Calculations with r2SCAN in GPAW were carried out for 9 films with (110) faces. The table gives the resulting electron affinity and band gap. All calculations were performed on structures that had been relaxed beforehand with PBE.

```
crystal       crystal structure                     film  electron affinity (eV)  band gap (eV)
CsI(110)              CsCl type                    6.6 Å                     1.1          4.152
BeS(110)            zinc blende                    8.6 Å                     3.6          3.203
InP(110)            zinc blende                   10.5 Å                     4.0          1.373
NaCl(110)             rock salt                    6.0 Å                     1.6          4.820
SiSe2(110)                I-42d                   10.0 Å                     4.2          2.245
InCuTe2(110)              I-42d                    8.9 Å                     4.0          0.929
GaAs(110)                     –  10 Å, As at the surface                     4.1          1.154
ZrGeTe4(110)             Cmc2_1                   11.5 Å                     4.3          0.550
SiGe(110)           zinc blende          7.9 Å, H-capped                     3.2          1.500
```

As a rule, the crystals whose band gap is larger are those whose electron affinity is smaller. The tendency is not without exceptions. Not every pair follows the trend, however. SiSe2(110) has a larger band gap than InCuTe2(110), with 2.245 eV compared with 0.929 eV, but its electron affinity of 4.2 eV is larger than the 4.0 eV of InCuTe2(110).